For 15 crystals that contain silver I ran PBEsol calculations in Quantum ESPRESSO 7.5. The table shows the resulting maximum zone-centre phonon frequency without LO shift and formation energy. The mean atomic mass isn't a calculated result. It follows directly from the formula.

```
crystal,structure,mean atomic mass (u),"max. phonon at Γ, no LO shift (cm⁻¹)",formation energy (eV/atom)
AgAuSn,I4/mmm,141.2,151.43,-0.131
GaInAg2O4,P-3m1,58.0,659.92,-1.135
Zr2Ag,I4/mmm,96.8,202.93,-0.126
ScAgS2,R-3m,54.2,289.56,-1.224
Ca2AgSb,Heusler,77.4,174.79,-0.701
GaAgO2,P3m1,52.4,720.94,-0.955
LiAgH2,R-3m,29.2,947.31,-0.074
GaAgO2,P6_3/mmc,52.4,686.64,-1.301
Ag3Sn,Cu3Au type,110.6,154.42,-0.030
MgAg2C2O6,R-3,32.7,1386.70,-1.350
LaAgO2,R-3m,69.7,580.55,-2.206
AgGaS2,I-42d,60.4,352.97,-0.529
Ag3Au,Cu3Au type,130.1,174.44,-0.044
AlAgTe2,P-4m2,97.5,339.83,-0.254
Cs2AgAsCl6,Fm-3m,66.1,267.04,-1.291
```

I get the highest maximum zone-centre phonon frequency without LO shift for MgAg2C2O6, 1386.70 cm⁻¹, and the lowest maximum zone-centre phonon frequency without LO shift for AgAuSn, 151.43 cm⁻¹. I see a tendency for a higher mean atomic mass to come with a lower maximum zone-centre phonon frequency without LO shift, with a few entries that don't follow it. One case that doesn't fit is LaAgO2 compared with ScAgS2. The mean atomic mass of LaAgO2 is 69.7 u and that of ScAgS2 is 54.2 u, but the maximum zone-centre phonon frequency without LO shift of LaAgO2 (580.55 cm⁻¹) is higher than the 289.56 cm⁻¹ of ScAgS2. The 5 crystals that contain oxygen have a mean maximum zone-centre phonon frequency without LO shift of 806.95 cm⁻¹, the others one of 305.47 cm⁻¹.